Calculations with PBEsol in GPAW supplied the density of states near the Fermi level and work function shown for the 16 films with (11-20) faces in this table. All structures were first relaxed with r2SCAN, and the properties were then calculated on those geometries.

| crystal | crystal structure | film | DOS within 0.2 eV of the Fermi level (states/eV per atom) | work function (eV) |
|---|---|---|---|---|
| MoB2(11-20) | P6/mmm | 10.6 Å | 0.506 | 5.39 |
| Ag2O(11-20) | CdI2 type | 6.2 Å | 0.760 | 5.04 |
| MoSiC2(11-20) | P3m1 | 7.7 Å | 0.507 | 4.67 |
| GaIn2Te2Se(11-20) | P3m1 | 6.3 Å | 0.190 | 4.59 |
| V2AsC(11-20) | P6_3/mmc | 6.1 Å | 0.858 | 4.55 |
| VSi2(11-20) | P6_222 | 5.3 Å | 0.810 | 4.36 |
| NbWSi2C4(11-20) | P3m1 | 6.3 Å | 0.204 | 4.30 |
| V6Mo(11-20) | R-3 | 11.1 Å | 1.515 | 4.18 |
| Sc2BiP(11-20) | P6_3/mmc | 7.6 Å | 0.303 | 4.05 |
| Zr2S(11-20) | CdI2 type | 3.5 Å | 1.648 | 3.76 |
| SrAlSi(11-20) | P-6m2 | 8.5 Å | 0.473 | 3.71 |
| HfSe(11-20) | WC type | 8.7 Å | 0.631 | 3.64 |
| ScTe(11-20) | NiAs type | 10.1 Å | 0.877 | 3.42 |
| Ti6NO2(11-20) | P-31m | 5.1 Å | 1.366 | 3.40 |
| GePb2C(11-20) | R3m | 6.1 Å | 0.327 | 3.21 |
| SrZrPI(11-20) | R3m | 6.0 Å | 0.683 | 2.62 |

Plotted against each other, the density of states near the Fermi level and the work function of these crystals scatter without a clear trend. The largest work function in the set belongs to MoB2(11-20) (5.39 eV), and the smallest belongs to SrZrPI(11-20) (2.62 eV). Separating out the 3 crystals that contain molybdenum gives a mean work function of 4.75 eV for that group and 3.90 eV for the remainder.